### Crystals that contain cadmium: computed density and mean nearest-neighbour distance

Below are 9 crystals that contain cadmium with their density and mean nearest-neighbour distance. The values were calculated with PET-MAD-S 1.6, using UPET. The mean atomic mass in the table is not a calculated result. It follows from the formula.

```
crystal	density (g/cm³)	mean atomic mass (u)	mean nearest-neighbour distance (Å)
Zn2CdS3 (R3)	4.39	57	2.366
CdZnS2 (Pmn2_1)	4.51	60	2.382
Mg3Zn3Cd4Hg2S12 (P31m)	4.47	63	2.435
Mg3Cd3Te2SeS3 (P31m)	4.17	70	2.543
Cd5HgO6 (C2/m)	8.98	72	2.334
La2CdS4 (I-42d)	5.15	74	2.729
CdCu2Sn (P-6m2)	8.10	90	2.571
In2CdSe4 (I-4)	5.32	94	2.614
Cd2Pb3Se5 (C2/m)	7.65	124	2.862
```

The mean nearest-neighbour distance is largest for Cd2Pb3Se5 (2.862 Å) and smallest for Cd5HgO6 (2.334 Å). Crystals with a larger mean nearest-neighbour distance mostly have a higher mean atomic mass as well, though not without exceptions. Compare CdZnS2 with Cd5HgO6: mean nearest-neighbour distance 2.382 Å against 2.334 Å, mean atomic mass 60 u against 72 u. The mean nearest-neighbour distance of CdZnS2 is larger, and still its mean atomic mass is lower.